A table of mean nearest-neighbour distance and surface energy for films that contain zinc

The table lists the mean nearest-neighbour distance and surface energy of 19 films that contain zinc, calculated with MACE-MPA-0 in MACE.

| crystal | crystal structure | film | mean nearest-neighbour distance (Å) | surface energy (J/m²) |
|---|---|---|---|---|
| Zn3Cd2S5(11-20) | R3m | 3.9 Å | 2.324 | 0.2 |
| ZnSnAs2(110) | I-42d | 4.1 Å | 2.517 | 0.5 |
| SrZn2P2(11-20) | P-3m1 | 6.1 Å | 2.536 | 0.7 |
| ZnCdO2(11-20) | P3m1 | 3.4 Å | 1.959 | 0.5 |
| ZnO(110) | zinc blende | 8.1 Å | 1.952 | 0.9 |
| ZnAl4Ni(100) | I422 | 12.1 Å | 2.481 | 1.0 |
| Zn2BeS3(11-20) | P3m1 | 3.7 Å | 2.149 | 0.3 |
| ZnCd3O4(010) | C2/m | 4.9 Å | 2.161 | 1.1 |
| MgZn2O3(001) | Immm | 4.5 Å | 2.114 | 1.6 |
| MgZn2P2(11-20) | P-3m1 | 7.8 Å | 2.464 | 0.7 |
| ZnCu(110) | CsCl type | 8.2 Å | 2.574 | 1.0 |
| Zn3SeS2(100) | Imm2 | 3.9 Å | 2.301 | 0.3 |
| ZnSiO3(001) | C2/m | 16.6 Å | 1.782 | 0.7 |
| ZnCuPt2(110) | Heusler | 8.5 Å | 2.624 | 1.3 |
| MgZnCd2S4(11-20) | P3m1 | 8.0 Å | 2.414 | 0.3 |
| MgZnO2(010) | Pmc2_1 | 5.6 Å | 1.916 | 1.2 |
| ZnHgSe2(100) | Pna2_1 | 3.6 Å | 2.479 | 0.1 |
| ZnSnTeC(11-20) | R3m | 5.7 Å | 2.112 | 0.0 |
| Zn2AlNi3(101) | P4/mmm | 10.7 Å | 2.463 | 1.9 |

No consistent trend links the mean nearest-neighbour distance to the surface energy here. ZnCuPt2(110) has the largest mean nearest-neighbour distance in the table, at 2.624 Å, and ZnSiO3(001) the smallest, at 1.782 Å.